Crystals that contain tin compared by mean nearest-neighbour distance and shear modulus

The mean nearest-neighbour distance and shear modulus listed here for 8 crystals that contain tin are calculated values (MACE-MPA-0, MACE 0.3.16).

```
crystal                mean nearest-neighbour distance (Å)  shear modulus (GPa)
Mg2SiSnN4 (Aem2)                                      1.88                67.69
HfGe2SnO8 (P2/m)                                      1.95               103.96
Ni4SiSn3 (Pm)                                         2.45                33.59
Cd2Ni3Sn2 (C2/m)                                      2.59                28.60
Cu2AuPdSn2 (P4/nmm)                                   2.69                22.88
Ge2SnS3 (C2/m)                                        2.69                25.04
Cu2AgAuSn2 (I4mm)                                     2.73                17.43
La4Mn2FeCoSn4 (I-42m)                                 2.89                21.37
```

On the whole, the shear modulus is lower for crystals whose mean nearest-neighbour distance is larger. An exception: HfGe2SnO8 has a larger mean nearest-neighbour distance than Mg2SiSnN4 (1.95 Å against 1.88 Å), yet its shear modulus is higher (103.96 GPa against 67.69 GPa). Of all entries, HfGe2SnO8 reaches the highest shear modulus, 103.96 GPa, while Cu2AgAuSn2 has the lowest shear modulus, 17.43 GPa.